I ran r2SCAN calculations in the unnamed code for 11 point defects in crystals that contain zirconium, and the table gives the resulting density of states near the Fermi level, change in volume per atom and distance to the site's neighbours.

```
crystal      crystal structure                      defect  DOS within 0.4 eV of the Fermi level (states/eV per atom)  change in volume (%)  mean distance to neighbours (Å)
Zr6Co4Si5Ge                 Cm                    16.7% Sc                                                       0.65                   0.0                            3.067
Zr4O                       R-3   C-doped, cell of 30 atoms                                                       0.63                   0.8                            2.271
ZrNi2Si2                I4/mmm                    5.56% Ga                                                       0.58                   0.5                            2.336
Zr5Te4                    I4/m                      10% Ta                                                       0.53                  −1.5                            3.098
Zr2Ti3N5                  R-3m  Sn-doped, cell of 40 atoms                                                       0.40                   1.7                            2.178
Zr4HfTiN6                   Cm                    16.7% Se                                                       0.37                  12.0                            2.565
ZrHfTi4N6                 C2/m                     8.33% C                                                       0.37                   0.6                            2.182
ZrTiSi2                 Pmn2_1  Ge-doped, cell of 32 atoms                                                       0.34                   0.4                            2.681
ZrReSi                   P-62m  Sc-doped, cell of 27 atoms                                                       0.31                  −0.1                            2.865
Ba2ZrRuO6               P4/mmm  Cs-doped, cell of 40 atoms                                                       0.19                   0.5                            3.004
ZrB2                    P6/mmm   O-doped, cell of 24 atoms                                                       0.16                   1.9                            2.034
```

At the upper end of the density of states near the Fermi level values is Zr6Co4Si5Ge with 16.7% Sc with 0.65 states/eV per atom. At the lower end is O-doped ZrB2 with 0.16 states/eV per atom. I see no clear relation between the distance to the site's neighbours and the density of states near the Fermi level in this table.